## Crystals of space group P-6m2: band gap, volume per atom and density

We calculated the band gap, volume per atom and density of 8 crystals of space group P-6m2. The method was r2SCAN+D3(BJ)-ATM, and the program was the unnamed code.

```
crystal,band gap (eV),volume per atom (Å³),density (g/cm³)
HfSiO4,5.3,22.86,3.276
KCaCO3F,5.0,14.08,2.665
KSrCO3F,4.7,15.88,3.074
GaInS2,1.6,24.10,4.284
GaInSe2,1.0,27.22,5.223
WSeS,0.8,19.45,8.391
GaInTe2,0.7,33.41,5.465
ZnSiN2,0.0,11.42,4.417
```

- As a rule, the band gap is smaller where the density is higher. The rule does not always hold.
- ZnSiN2 and WSeS are a counterexample. With 8.391 g/cm³ against 4.417 g/cm³, WSeS has the higher density. But its band gap is larger: 0.8 eV, against 0.0 eV for ZnSiN2.
- The series GaInS2 1.6 eV, GaInSe2 1.0 eV, GaInTe2 0.7 eV replaces one element by heavier members of its group. The band gap falls each time.
- The band gap is largest for HfSiO4 (5.3 eV) and smallest for ZnSiN2 (0.0 eV).
- Group the crystals that contain oxygen. There are 3 of them, with a mean band gap of 5.0 eV. The others average 0.8 eV.